Results for crystals of three elements: median optical transition energy, refractive index at 589 nm, refractive index at 193 nm and mean nearest-neighbour distance

For 13 crystals of three elements, the median optical transition energy, refractive index at 589 nm, refractive index at 193 nm and mean nearest-neighbour distance were calculated with SCAN using VASP 6.6.1. The results are tabulated below.

```
crystal  structure  median optical transition energy (eV)  refractive index at 589 nm  refractive index at 193 nm  mean nearest-neighbour distance (Å)
MgSiO3        Cmcm                                  14.44                       1.765                       1.974                                 1.84
Ca2GeO4     I4/mmm                                   9.83                       1.956                       2.517                                 1.99
Ba2SnO4     I4/mmm                                   8.99                       2.050                       2.510                                 2.23
LaAlO3        R-3c                                   9.73                       2.108                       2.583                                 2.02
LiNbO3        P4mm                                   6.47                       2.262                       1.301                                 1.94
NaNbO3        P4mm                                   5.78                       2.404                       1.168                                 2.04
Ba3PbO4       Amm2                                   6.55                       2.408                       1.689                                 2.52
ScB3N4       P-43m                                   8.88                       2.530                       2.369                                 1.69
ScB3N4        Amm2                                   6.21                       2.560                       2.396                                 1.58
AgGaS2       I-42d                                   6.00                       2.792                       2.562                                 2.35
AgNbO3        P4mm                                   5.77                       2.817                       1.627                                 2.08
MgSiAs2      I-42d                                   4.53                       3.537                       1.612                                 2.42
CdSiAs2      I-42d                                   3.76                       4.530                       1.409                                 2.43
```

The highest median optical transition energy in the table belonged to MgSiO3 (14.44 eV), the lowest to CdSiAs2 (3.76 eV). Where the median optical transition energy was higher, the refractive index at 589 nm was usually lower. Against this, ScB3N4 (P-43m) had a higher median optical transition energy than LiNbO3 (8.88 eV and 6.47 eV), while its refractive index at 589 nm was higher (2.530 and 2.262).